Mean nearest-neighbour distance and minimum optical phonon frequency of crystals that contain sulfur

The mean nearest-neighbour distance and minimum optical phonon frequency given below were computed for 18 crystals that contain sulfur at the r2SCAN level, with VASP 6.6.1 used for all runs.

| crystal | mean nearest-neighbour distance (Å) | min. optical phonon at Γ (cm⁻¹) |
|---|---|---|
| VS (NiAs type) | 2.38 | 190.40 |
| MgSO4 (Cmcm) | 1.56 | 156.95 |
| MgCr2S4 (spinel) | 2.42 | 130.21 |
| Ca2MgS3 (P-3m1) | 2.74 | 128.15 |
| SrS2 (Immm) | 2.42 | 116.71 |
| IrSbS (P2_13) | 2.48 | 109.57 |
| CsSN (Amm2) | 2.08 | 98.56 |
| Cr2CdS4 (spinel) | 2.43 | 96.74 |
| MgCdS2 (P4/mmm) | 2.67 | 87.61 |
| Ca5Se4S (Immm) | 2.93 | 82.83 |
| NbCu3S4 (P-43m) | 2.33 | 76.88 |
| MgCdS2 (R3m) | 2.47 | 65.19 |
| Ba2SeS (P4/mmm) | 3.28 | 58.25 |
| Cu3AsSe3S (R3m) | 2.32 | 57.63 |
| BeHgS2 (R3m) | 2.20 | 55.24 |
| HgS (P3_221) | 2.38 | 35.79 |
| Pb3Se2S (P-3m1) | 3.04 | 32.62 |
| Hg2SeS (P-4m2) | 2.61 | 14.21 |

Of all entries, VS has the highest minimum optical phonon frequency, at 190.40 cm⁻¹, while Hg2SeS has the lowest minimum optical phonon frequency, at 14.21 cm⁻¹. No clear relation between minimum optical phonon frequency and mean nearest-neighbour distance is seen in this table.